Scope: 7 crystals of space group I-4m2. Quantities: maximum zone-centre phonon frequency without LO shift, c-axis product of resistivity and mean free path and basal-plane Drude plasma energy. All were calculated with PBEsol in the unnamed plane-wave code.

| crystal | max. phonon at Γ, no LO shift (cm⁻¹) | c-axis product of resistivity and mean free path (×10⁻¹⁶ Ω m²) | basal-plane Drude plasma energy (eV) |
|---|---|---|---|
| InCuAg2 | 175.65 | 8.441 | 8.8 |
| SrCuAuGe2 | 216.43 | 10.474 | 5.1 |
| AlCuAg2 | 235.69 | 11.529 | 8.4 |
| AlCuRu2 | 303.10 | 10.032 | 4.3 |
| TiAl2Ag | 322.14 | 7.424 | 4.2 |
| TiAlAgRu | 322.82 | 18.344 | 4.5 |
| TiMoC | 771.44 | 16.524 | 3.2 |

TiMoC has the highest maximum zone-centre phonon frequency without LO shift in the table, at 771.44 cm⁻¹. InCuAg2 has the lowest, at 175.65 cm⁻¹. Crystals with a higher basal-plane Drude plasma energy mostly have a lower maximum zone-centre phonon frequency without LO shift.

AlCuAg2 and SrCuAuGe2 go against this. AlCuAg2 has the higher basal-plane Drude plasma energy (8.4 eV against 5.1 eV), yet its maximum zone-centre phonon frequency without LO shift is higher: 235.69 cm⁻¹ against 216.43 cm⁻¹. Grouped by whether they contain titanium: mean maximum zone-centre phonon frequency without LO shift is 472.13 cm⁻¹ for the 3 that do and 232.72 cm⁻¹ for those that do not.